## Crystals that contain tin: density, formation energy, minimum direct gap and mean nearest-neighbour distance

The table lists the density, formation energy, minimum direct gap and mean nearest-neighbour distance of 14 crystals that contain tin, all calculated with PBEsol in VASP.

```
crystal,density (g/cm³),formation energy (eV/atom),minimum direct gap (eV),mean nearest-neighbour distance (Å)
Zr2HfSnO8 (P-4m2),7.53,-3.09,2.532,2.054
Ce2SnO6 (P-3m1),7.32,-2.84,1.705,2.252
Ba6SiSnO10 (I-42m),5.96,-2.64,1.759,2.185
ZrHfSn2O6 (P4/mmm),7.20,-2.47,1.692,2.220
Mg2TiSnO6 (P4/mmm),4.35,-2.09,2.150,2.062
SrSn2PbO6 (Amm2),7.75,-1.95,2.469,2.152
In2SiSnO7 (Cm),5.53,-1.95,2.066,1.835
ZrSn2Pb3O9 (Cm),8.62,-1.86,2.996,2.111
MgSnO2 (Pmmn),5.16,-1.78,1.661,2.148
Na2ZnSnO4 (C2/m),5.32,-1.71,1.685,2.166
Na2CdSnTe4 (I-42m),5.47,-0.50,0.354,2.958
CsLiSnN2 (P-4m2),5.01,-0.10,0.790,2.299
ZnSnN2 (R-3m),7.88,0.14,0.722,2.223
Sn2CN4 (Aea2),3.81,0.24,1.798,1.676
```

ZrSn2Pb3O9 shows the largest minimum direct gap in the table (2.996 eV), Na2CdSnTe4 the smallest (0.354 eV). Sorting the table by mean nearest-neighbour distance shows the minimum direct gap decreasing for the most part.

ZrSn2Pb3O9 and Sn2CN4 do not fit the pattern. With 2.111 Å, ZrSn2Pb3O9 has a larger mean nearest-neighbour distance than Sn2CN4 with 1.676 Å, yet the minimum direct gap of ZrSn2Pb3O9 (2.996 eV) is larger than that of Sn2CN4 (1.798 eV). ZrSn2Pb3O9 and MgSnO2 have almost the same mean nearest-neighbour distance (2.111 Å and 2.148 Å) but a clearly different minimum direct gap (2.996 eV and 1.661 eV). Calculations of this kind do not show whether all of these crystals can be made, and some of them exist only on paper.